## Results for crystals that contain molybdenum: Fermi velocity and density of states near the Fermi level

For 12 crystals that contain molybdenum, the Fermi velocity and density of states near the Fermi level were calculated with revPBE in FLEUR MaX-R8.1. The values are collected in the following table. The geometries had been optimized with PBEsol prior to the calculations reported here.

```
crystal     structure  mean Fermi velocity (×10⁵ m/s)  DOS within 0.2 eV of the Fermi level (states/eV per atom)
WMoN2           P-3m1                            7.43                                                       0.43
MoB              Cmcm                            5.84                                                       0.44
HfMoSi           P3m1                            4.23                                                       0.52
WMo              Cmmm                            7.78                                                       0.54
ZrMoN2         P4/mmm                            5.22                                                       0.63
MoN          wurtzite                            3.71                                                       0.72
NiMoSi   half-Heusler                            2.09                                                       0.99
RuMo           P4/mmm                            6.22                                                       1.03
TiNbMo2       Heusler                            5.12                                                       1.08
TiTaMo2          Cmm2                            3.77                                                       1.09
CoMoSi   half-Heusler                            1.91                                                       1.24
TiTaMo           I4mm                            3.19                                                       1.40
```

The density of states near the Fermi level and the Fermi velocity tend to move in opposite directions: where the density of states near the Fermi level is higher, the Fermi velocity is mostly lower. One counterexample is RuMo, whose density of states near the Fermi level of 1.03 states/eV per atom is higher than that of HfMoSi (0.52 states/eV per atom). Its Fermi velocity of 6.22 ×10⁵ m/s is nevertheless higher than the 4.23 ×10⁵ m/s found for HfMoSi. The mean Fermi velocity is 2.74 ×10⁵ m/s among the 3 crystals that contain silicon and 5.36 ×10⁵ m/s among the others.